Here we turn to 17 crystals that contain bismuth. Their density of states near the Fermi level and formation energy, as calculated with PBEsol in GPAW 26.7.0, are listed in the table that follows. Only the mean atomic mass stands apart from the calculated values, because it is determined by the formula.

```
crystal      structure  DOS within 0.2 eV of the Fermi level (states/eV per atom)  formation energy (eV/atom)  mean atomic mass (u)
KLaSnBiO6        F-43m                                                      0.105                      −1.829                    60
Ga2InBi2As       I-4m2                                                      0.111                      −0.008                   125
Cs2HgBiCl6      P4/mmm                                                      0.195                      −1.335                    89
CaTiPbBiO6       F-43m                                                      0.199                      −1.940                    60
RuBi2             Pnnm                                                      0.243                       0.079                   173
TlBiS2           P-6m2                                                      0.267                      −0.113                   119
NaFeBi2O6           R3                                                      0.299                      −1.204                    59
InNi2CuBi         P3m1                                                      0.362                      −0.009                   101
TiFeBi2O6         C2/m                                                      0.474                      −1.622                    62
RuBiO3            P4mm                                                      0.497                      −0.873                    72
CuBi2           I4/mcm                                                      0.511                       0.156                   161
VAl2BiO6            R3                                                      0.528                      −2.287                    41
MgBi2             Cmcm                                                      0.529                      −0.079                   147
LaBi3       Cu3Au type                                                      0.561                      −0.610                   191
Cr2BiSb3            Pm                                                      0.604                       0.168                   113
LiPdRhBi         F-43m                                                      0.720                      −0.302                   106
LiPtRhBi         F-43m                                                      0.899                      −0.223                   128
```

On the whole, crystals with a higher formation energy also tend to have a higher mean atomic mass, although the trend is not without exceptions. Looking closely, Cr2BiSb3 and LaBi3 do not fit the pattern. The formation energy is 0.168 eV/atom for Cr2BiSb3 and −0.610 eV/atom for LaBi3, while the mean atomic mass is 113 u for Cr2BiSb3 and 191 u for LaBi3, so the mean atomic mass of Cr2BiSb3 is lower. In the table, Cr2BiSb3 has the highest formation energy and VAl2BiO6 the lowest, with values of 0.168 eV/atom and −2.287 eV/atom respectively.